The table below lists the mean nearest-neighbour distance, Debye temperature and Young's modulus of 16 crystals of space group I-4m2, calculated with PET-OMAD-S in UPET.

```
crystal    mean nearest-neighbour distance (Å)  elastic Debye temperature (K)  Young's modulus (GPa)
LaLuV2O8                                 1.821                         386.90                    110
LaYV2O8                                  1.823                         430.30                    116
Al3AsN2                                  2.018                         529.35                    142
YAl2In2N5                                2.031                         432.47                    138
Ga3AsN2                                  2.063                         402.88                    136
AlGa4P5                                  2.357                         414.90                    112
ZnBeTeSe                                 2.361                         293.21                     83
Ga3As2P                                  2.408                         330.29                     97
Si4Ge5Pb                                 2.439                         259.89                     65
In2BSb2P                                 2.451                         248.21                     71
Ga3BiAs2                                 2.518                         243.01                     73
Cd7Se2S5                                 2.543                         199.28                     43
Cd3TeS2                                  2.584                         183.85                     40
AlGa2Sb3                                 2.650                         249.46                     69
Hg3Te2S                                  2.699                         132.79                     34
CdHg2Te3                                 2.818                         121.92                     28
```

- Crystals with a higher Debye temperature generally had a higher Young's modulus as well.
- Si4Ge5Pb and Ga3BiAs2 went against this trend. Si4Ge5Pb had the higher Debye temperature of the two (259.89 K against 243.01 K), yet its Young's modulus was lower: 65 GPa against 73 GPa.
- The Debye temperature was highest for Al3AsN2 (529.35 K) and lowest for CdHg2Te3 (121.92 K).
- A mean Debye temperature of 454.90 K was found for the 3 crystals that contain nitrogen, compared with 268.77 K for the remainder.